The table lists 19 point defects in crystals that contain titanium with their distance to the site's neighbours and change in volume per atom. All values were calculated with PBEsol in the unnamed code.

```
crystal    crystal structure                      defect  mean distance to neighbours (Å)  change in volume (%)
Hf2TiO6                 C222                    12.5% Ag                             1.92                 −7.19
SrTiO3                I4/mcm  Cu-doped, cell of 40 atoms                             1.94                 −0.60
Ti5VO10                 Amm2                        5% N                             1.97                 −0.87
HfTiO4                 I-4m2  Nb-doped, cell of 30 atoms                             2.00                  1.43
TiFeO3                   R-3  Co-doped, cell of 40 atoms                             2.07                 −0.10
Ti2SiGeO8               Immm  Er-doped, cell of 36 atoms                             2.10                  2.90
HfTi4N5                 R-3m                       20% C                             2.13                  1.26
Ti7TaC4                  R3m  Nb-doped, cell of 48 atoms                             2.14                  0.05
Zr2Ti3N5                R-3m  Sn-doped, cell of 40 atoms                             2.17                  1.82
TiZnO3                   R-3                      25% Cd                             2.27                  3.48
TiB                     Pnma  Mg-doped, cell of 32 atoms                             2.42                  0.61
Ti4Co7Ge6              Im-3m                    14.3% Ru                             2.43                  2.42
TiAlCu2              Heusler  Ge-doped, cell of 32 atoms                             2.61                 −0.03
HfTi7Si8                  Pm                    3.12% Al                             2.63                  0.40
TiSi2                   Cmcm  Zr-doped, cell of 30 atoms                             2.71                  1.87
HfTiSi2               Pmn2_1                      25% Zr                             2.74                  0.49
Ti5Sn3              P6_3/mcm  Ge-doped, cell of 32 atoms                             2.80                 −1.21
TiAu                  P4/nmm  Zn-doped, cell of 32 atoms                             2.94                 −0.50
Ti                       hcp                    3.12% Sr                             3.03                  2.67
```

- The change in volume per atom reaches its maximum for TiZnO3 with 25% Cd and its minimum for Hf2TiO6 with 12.5% Ag. The two values are 3.48 % and −7.19 %.
- In this table, the distance to the site's neighbours and the change in volume per atom show no clear relation.
- The crystals Hf2TiO6 with 12.5% Ag and Cu-doped SrTiO3 have almost equal distance to the site's neighbours (1.92 Å and 1.94 Å). Yet their change in volume per atom is clearly different (−7.19 % and −0.60 %).